**Band gap and effective electron mass of crystals that contain oxygen**

For 13 crystals that contain oxygen I calculated the band gap and effective electron mass with LAK, running the calculations in VASP. The table lists the results. All structures come from an earlier relaxation with r2SCAN, and I used them as they were. Unlike the other columns, the mean atomic mass needs no calculation beyond the formula.

```
crystal     structure  band gap (eV)  mean atomic mass (u)  electron mass (mₑ)
Zr2HfGeO8        Amm2            3.4                 46.80               0.642
BaGeH2O4        I-42d            5.0                 34.50               0.412
Sr2ZrSnO6      P4/mcc            4.4                 48.12               0.447
CaTi2PbO6      P4/mmm            2.5                 43.90               0.704
GaCuSiO4         C2/m            0.3                 32.19               0.972
LuTaO4           P2/c            4.8                 69.99               2.071
Zr3HfO8          C222            4.7                 48.35               0.672
BaSrSb2O6          Cm            1.4                 56.45               0.317
ZrHf2GeO8        Cmmm            3.2                 54.07               0.783
LaY3Zr4O14       R-3m            3.8                 45.20               0.815
LuYTaNbO8          P2            4.1                 55.48               3.567
TiGeO4           P312            4.6                 30.75               2.113
LaAl2BiO6       I-42m            3.3                 49.78               0.324
```

I find the largest band gap for BaGeH2O4 (5.0 eV) and the smallest band gap for GaCuSiO4 (0.3 eV). The effective electron mass and the band gap appear unrelated in this set of crystals.